**Calculated density of states near the Fermi level and mean nearest-neighbour distance for crystals that contain platinum**

The table below gives the density of states near the Fermi level and mean nearest-neighbour distance of 10 crystals that contain platinum, as calculated with PBEsol in VASP.

\begin{tabular}{lrr}
\hline
crystal & DOS within 0.2 eV of the Fermi level (states/eV per atom) & mean nearest-neighbour distance (Å) \\
\hline
Pd3PtRu2Si3 (Amm2) & 0.547 & 2.408 \\
Ti3Ga2Pt3B (Amm2) & 0.776 & 2.430 \\
PtSe (zinc blende) & 0.854 & 2.432 \\
Ni3PtGe4 (R3) & 0.397 & 2.472 \\
FeNi4Pd2Pt (P4mm) & 1.255 & 2.504 \\
Zn4Cu2AuPt (Pmmm) & 0.268 & 2.612 \\
Co4PdPt3 (Pmmm) & 1.130 & 2.618 \\
Pt2Sn3 (P6\_3/mmc) & 0.334 & 2.722 \\
MnAgPtPb (F-43m) & 0.425 & 2.846 \\
LaPt3 (Cu3Au type) & 0.608 & 2.946 \\
\hline
\end{tabular}

The largest mean nearest-neighbour distance in the table is found for LaPt3 (2.946 Å), and the smallest for Pd3PtRu2Si3 (2.408 Å). In this table, the density of states near the Fermi level does not follow the mean nearest-neighbour distance in any clear way.